Mean nearest-neighbour distance and density of states near the Fermi level of crystals of two elements, computed values

The mean nearest-neighbour distance and density of states near the Fermi level of the 15 crystals of two elements in the following table are calculated values, obtained with MS2 as implemented in GPAW.

```
crystal,mean nearest-neighbour distance (Å),DOS within 0.2 eV of the Fermi level (states/eV per atom)
Re2W (I4/mmm),2.674,0.82
LaSb (rock salt),3.243,0.14
TaP (WC type),2.527,0.14
W2Si (P-31m),2.432,0.41
YBi (rock salt),3.135,0.15
LaAg (CsCl type),3.278,1.01
ZnAg (CsCl type),2.698,0.23
YSb (rock salt),3.080,0.14
TiSi2 (fluorite),2.571,0.77
Al2Rh (P4/mmm),2.540,0.41
Ga4C (P-43m),2.056,0.32
MnPd (CsCl type),2.679,0.50
Rh2Sb (antifluorite),2.588,0.39
InBi (P4/nmm),3.097,0.25
TiH2 (fluorite),1.906,0.54
```

The mean nearest-neighbour distance is largest for LaAg, at 3.278 Å, and smallest for TiH2, at 1.906 Å. The mean nearest-neighbour distance and the density of states near the Fermi level show no clear relation to each other in this table. TaP and TiSi2 have nearly the same mean nearest-neighbour distance, 2.527 Å and 2.571 Å, but clearly different values of the density of states near the Fermi level, 0.14 states/eV per atom and 0.77 states/eV per atom.